Computed values of maximum atomic spin moment and density of states near the Fermi level for palladium-doped crystals

This entry records calculated maximum atomic spin moment and density of states near the Fermi level for 6 palladium-doped crystals. All values were obtained with r2SCAN as implemented in VASP. Prior to these calculations, all structures had been relaxed using PBEsol.

| crystal | crystal structure | defect | max. spin moment of an atom (μB) | DOS within 0.4 eV of the Fermi level (states/eV per atom) |
|---|---|---|---|---|
| MnPt3 | Cu3Au type | Pd-doped, cell of 32 atoms | 4.0 | 0.666 |
| MnNi3 | Cu3Au type | Pd-doped, cell of 32 atoms | 3.6 | 0.648 |
| Fe3Ni13 | P-6m2 | Pd-doped, cell of 48 atoms | 3.1 | 0.789 |
| Fe2CoNi3B6 | Amm2 | Pd-doped, cell of 24 atoms | 1.7 | 0.307 |
| Al2CoNi | P2/m | Pd-doped, cell of 32 atoms | 1.1 | 0.534 |
| NiPt | P4/mmm | Pd-doped, cell of 32 atoms | 0.9 | 1.018 |

Comparing the maximum atomic spin moment with the density of states near the Fermi level across the table reveals no clear pattern. The largest maximum atomic spin moment in the table belongs to Pd-doped MnPt3, at 4.0 μB. The smallest belongs to Pd-doped NiPt, at 0.9 μB.